Minimum direct gap and electron affinity of films that contain barium

Here we have 14 films that contain barium. For each one, the minimum direct gap and electron affinity were calculated with r2SCAN in the unnamed code.

| crystal | crystal structure | film | minimum direct gap (eV) | electron affinity (eV) |
|---|---|---|---|---|
| BaTiS4(001) | C2/c | 8.3 Å | 1.60 | 3.77 |
| BaSrBiCl(110) | P4/mmm | 6.6 Å | 1.05 | 2.36 |
| BaRu2O6(11-20) | P-31m | 5.3 Å | 0.44 | 4.72 |
| BaNiO3(11-20) | P6_3mc | 8.4 Å | 1.08 | 4.17 |
| BaSr2PbO4(11-20) | – | 8 Å, Pb at the surface | 3.36 | 1.05 |
| Ba4P2O(110) | Cmce | 9.7 Å | 1.24 | 1.31 |
| BaH2(010) | Pnma | 8.2 Å | 3.33 | 0.78 |
| BaMgF4(010) | Cmc2_1 | 21.9 Å | 7.62 | 0.89 |
| Ra4Ba6Sr5S15(100) | – | 11 Å, Ra at the surface | 2.14 | 1.55 |
| Ba2Sr2P2O(100) | I4/mmm | 9.6 Å | 0.94 | 1.33 |
| BaSrZn2S2O2(010) | Amm2 | 7.7 Å | 2.46 | 2.35 |
| BaZn2P2(100) | I4/mmm | 7.9 Å | 0.63 | 3.30 |
| BaO(001) | rock salt | 8.2 Å | 2.55 | 0.78 |
| Ba3MoO6(010) | C2/m | 6.0 Å | 2.95 | 1.41 |

Put the electron affinity next to the minimum direct gap. Where the electron affinity is larger, the minimum direct gap is mostly smaller. Compare BaTiS4(001) with Ba2Sr2P2O(100). The electron affinity is 3.77 eV for BaTiS4(001) and 1.33 eV for Ba2Sr2P2O(100). The minimum direct gap is 1.60 eV for BaTiS4(001) and 0.94 eV for Ba2Sr2P2O(100). So here the trend breaks, since the minimum direct gap of BaTiS4(001) is larger. Here is another exception. BaSrZn2S2O2(010) has the larger electron affinity, 2.35 eV against 1.31 eV for Ba4P2O(110). Still, its minimum direct gap is larger: 2.46 eV against 1.24 eV.